# Crystals of two elements compared by minimum optical phonon frequency and mean nearest-neighbour distance

Listed below are 8 crystals of two elements together with their minimum optical phonon frequency and mean nearest-neighbour distance, as calculated in SevenNet at the SevenNet-l3i5 level.

| crystal | structure | min. optical phonon at Γ (cm⁻¹) | mean nearest-neighbour distance (Å) |
|---|---|---|---|
| Al5Sn2 | I4/mmm | -39 | 2.91 |
| ZnAl3 | Cu3Au type | 82 | 2.84 |
| IrSn2 | fluorite | 92 | 2.79 |
| ZrCo3 | Cu3Au type | 104 | 2.65 |
| RuO2 | rutile | 116 | 1.96 |
| Al4Ni3 | C2/m | 118 | 2.39 |
| TiSi | Pnma | 157 | 2.48 |
| TiAl3 | I4/mmm | 170 | 2.71 |

There is a tendency, rather than a strict rule, for a higher minimum optical phonon frequency to accompany a smaller mean nearest-neighbour distance. One case running against this is TiAl3, whose minimum optical phonon frequency (170 cm⁻¹) exceeds that of RuO2 (116 cm⁻¹) while its mean nearest-neighbour distance (2.71 Å) is larger than that of RuO2 (1.96 Å). The phonon frequencies are listed below. Bear in mind that a negative value represents an imaginary frequency, so a structure with one is not stable in this form.